### Crystals that contain selenium: mean nearest-neighbour distance, density and formation energy

We calculated the mean nearest-neighbour distance, density and formation energy of 7 crystals that contain selenium. The method was PET-OMat-S+D3(BJ), and the program was UPET 0.3.1. Unlike the other columns, the mean atomic mass is not computed. It is fixed by the composition.

```
crystal             mean nearest-neighbour distance (Å)  density (g/cm³)  mean atomic mass (u)  formation energy (eV/atom)
Al8Se5S3 (P3m1)                                  2.4024             3.15                  44.2                       -0.74
Al3Ga2InSe4S2 (Cm)                               2.4167             4.07                  59.6                       -0.65
Mg2Cd2HgSe5 (C2)                                 2.5888             5.22                  86.9                       -0.73
In2TeSe (P-6m2)                                  2.7521             5.60                 109.1                       -0.37
MoSeS (C2/m)                                     2.4390             6.15                  69.0                       -0.85
Hf2Se3S (P-3m1)                                  2.6248             7.34                 104.3                       -1.43
W2Se3S (Pmn2_1)                                  2.4921             9.07                 106.1                       -0.65
```

- In this table, mean atomic mass and density mostly rise together. A few crystals may depart from this.
- In2TeSe and Hf2Se3S run against this trend. In2TeSe has the higher mean atomic mass (109.1 u against 104.3 u). Yet its density is lower, at 5.60 g/cm³ against 7.34 g/cm³.
- The volume per atom is 32.35 Å³ in In2TeSe and 23.60 Å³ in Hf2Se3S. This explains why In2TeSe is the less dense of the two despite its heavier atoms. Density is the ratio of mean atomic mass to volume per atom, and the volume term dominates here.
- The density of W2Se3S is the highest in this set, at 9.07 g/cm³. At the other end, Al8Se5S3 has a density of 3.15 g/cm³.